### Crystals of space group Pmmm compared by Young's modulus, bulk modulus and volume per atom

The table below lists the Young's modulus, bulk modulus and volume per atom of 12 crystals of space group Pmmm, all calculated with MEAM in LAMMPS.

```
crystal      Young's modulus (GPa)  bulk modulus (GPa)  volume per atom (Å³)
Mn2FeNi5                     181.7               171.6                 11.44
CrFeNi2                      169.1               185.9                 11.44
Mn2CoNi                      165.6               172.8                 11.54
Fe2CoNi5                     237.6               190.8                 11.25
Mn3Co2Ni7                    192.6               179.2                 11.27
MnCo3                        192.8               187.1                 11.20
Mn2Fe3Co3                    167.8               186.1                 11.48
Ni3Pd                        199.5               187.1                 12.05
Co3Pd                        290.1               250.6                 12.15
Fe3CoNi8                     239.3               188.6                 11.24
MnFe2Co2Ni7                  222.2               188.0                 11.26
Mn3Fe9Co4                    203.1               185.7                 11.73
```

The bulk modulus ranges from 171.6 GPa for Mn2FeNi5 up to 250.6 GPa for Co3Pd. As a general trend, a crystal with a higher Young's modulus tends to have a higher bulk modulus too. The trend does not hold for Mn3Co2Ni7 and Mn2Fe3Co3. Although the Young's modulus of Mn3Co2Ni7 is higher (192.6 GPa against 167.8 GPa), its bulk modulus of 179.2 GPa is lower than the 186.1 GPa of Mn2Fe3Co3. Averaged over the 8 crystals that contain nickel, the bulk modulus is 183.0 GPa. For the remaining crystals it is 202.4 GPa.